So we have 16 crystals of space group Cm that contain tin. For each, the table shows the bulk modulus and Young's modulus, calculated with PET-OMAD-S. The code was UPET 0.3.1.

| crystal | bulk modulus (GPa) | Young's modulus (GPa) |
|---|---|---|
| SiGe3Sn2N8 | 210 | 346.93 |
| Si5Ge6Sn | 71 | 99.97 |
| Ge11Sn | 60 | 88.62 |
| Ge9Sn | 59 | 86.59 |
| SiGe9Sn2 | 59 | 83.85 |
| Si3Ge6Sn2Pb | 58 | 72.66 |
| Cd2Sn2AsP3 | 59 | 70.47 |
| Hf2Sn2TeS7 | 38 | 55.57 |
| ZrSiGe4Sn2 | 59 | 53.95 |
| Ga2CdSnSb4 | 42 | 53.29 |
| In2CdSnSb4 | 43 | 51.93 |
| SnPb4Te2Se3 | 45 | 51.77 |
| Cu2SnS3 | 71 | 46.58 |
| Sn5Pb5Te4S6 | 38 | 44.82 |
| Tl2CdSnSb4 | 38 | 44.36 |
| Cs4GeSnICl11 | 11 | 15.45 |

Put the bulk modulus next to the Young's modulus. Mostly, when one goes up, so does the other. But look at Cu2SnS3 and Si3Ge6Sn2Pb. Cu2SnS3 has the higher bulk modulus, 71 GPa against 58 GPa. Yet its Young's modulus is lower: 46.58 GPa against 72.66 GPa. For the Young's modulus, the two ends are SiGe3Sn2N8 at 346.93 GPa and Cs4GeSnICl11 at 15.45 GPa.